Calculations with MACE-MPA-0 in MACE gave the defect formation energy and maximum shift of a host atom of the 7 point defects in crystals that contain selenium listed here.

| crystal | crystal structure | defect | defect formation energy (eV) | max. shift of a host atom (Å) |
|---|---|---|---|---|
| LaTlSe2 | R-3m | Se-on-Tl antisite, cell of 28 atoms | 3.289 | 0.0 |
| MgSc2Se4 | spinel | Mg vacancy, cell of 27 atoms | 2.880 | 0.1 |
| Zr2TeSeS2 | – | S vacancy (site 2 of 2), sheet, cell of 35 atoms | 2.568 | 0.4 |
| Cd3Se2S | Cm | Cd vacancy (site 4 of 6), cell of 35 atoms | 2.175 | 0.2 |
| Mg2SeS | F-43m | Mg interstitial, cell of 33 atoms | 1.782 | 0.2 |
| SnSe | rock salt | H interstitial, cell of 33 atoms | 1.045 | 0.3 |
| Be4Se3S | P-43m | O interstitial, cell of 65 atoms | -0.808 | 0.6 |

The largest maximum shift of a host atom was calculated for the O interstitial in Be4Se3S, at 0.6 Å, and the smallest maximum shift of a host atom for the Se-on-Tl antisite in LaTlSe2, at 0.0 Å. Crystals with a larger maximum shift of a host atom tended to have a lower defect formation energy.

Not every crystal followed this tendency. The S vacancy in Zr2TeSeS2, with a maximum shift of a host atom of 0.4 Å, had a larger maximum shift of a host atom than the Mg interstitial in Mg2SeS (0.2 Å), yet its defect formation energy of 2.568 eV was higher than the 1.782 eV of the Mg interstitial in Mg2SeS. The 4 crystals that contain sulfur had a mean maximum shift of a host atom of 0.3 Å, the others a mean of 0.1 Å.